## Calculated distance to the site's neighbours and change in volume per atom of indium-doped crystals

The entries of the following table give the distance to the site's neighbours and change in volume per atom of 13 indium-doped crystals, as computed with PBEsol in VASP 6.6.1.

```
crystal,crystal structure,defect,mean distance to neighbours (Å),change in volume (%)
Al2Ga4As5P,P3m1,"In-doped, cell of 36 atoms",2.59,1.3
Si7Ge,Amm2,"In-doped, cell of 32 atoms",2.54,1.4
ZnWO4,P2/c,"In-doped, cell of 24 atoms",2.16,2.9
SiGeSn,Cm,"In-doped, cell of 24 atoms",2.61,-0.4
GeTe,R3m,"In-doped, −1.5% biaxial strain in the (0001) plane, cell of 32 atoms",3.02,0.6
Li2Mg2BiAs,P-4m2,"In-doped, cell of 24 atoms",3.10,1.9
Al2SiO5,Pnma,"In-doped, cell of 32 atoms",1.99,2.6
MgF2,P4_2/mnm,"In-doped, cell of 24 atoms",2.24,6.8
Mg5Pb,P-62m,"In-doped, cell of 36 atoms",3.22,0.1
CaMgO2,R-3m,"In-doped, cell of 28 atoms",2.38,1.0
MgZnAl4O8,F-43m,"In-doped, cell of 28 atoms",2.13,4.1
Ba2Sn,Pnma,"In-doped, cell of 24 atoms",3.68,-1.4
SiC,R3m,"In-doped, +2% biaxial strain in the (111) plane, cell of 32 atoms",2.15,1.0
```

At 6.8 %, the change in volume per atom of In-doped MgF2 is largest among these crystals, and at -1.4 %, that of In-doped Ba2Sn is smallest. Sorting the crystals by change in volume per atom reveals a general tendency for the distance to the site's neighbours to be smaller where the change in volume per atom is larger. A counterexample is provided by In-doped Li2Mg2BiAs, whose change in volume per atom of 1.9 % is larger than the 1.0 % of In-doped CaMgO2, while its distance to the site's neighbours of 3.10 Å is larger than that of In-doped CaMgO2, which is 2.38 Å.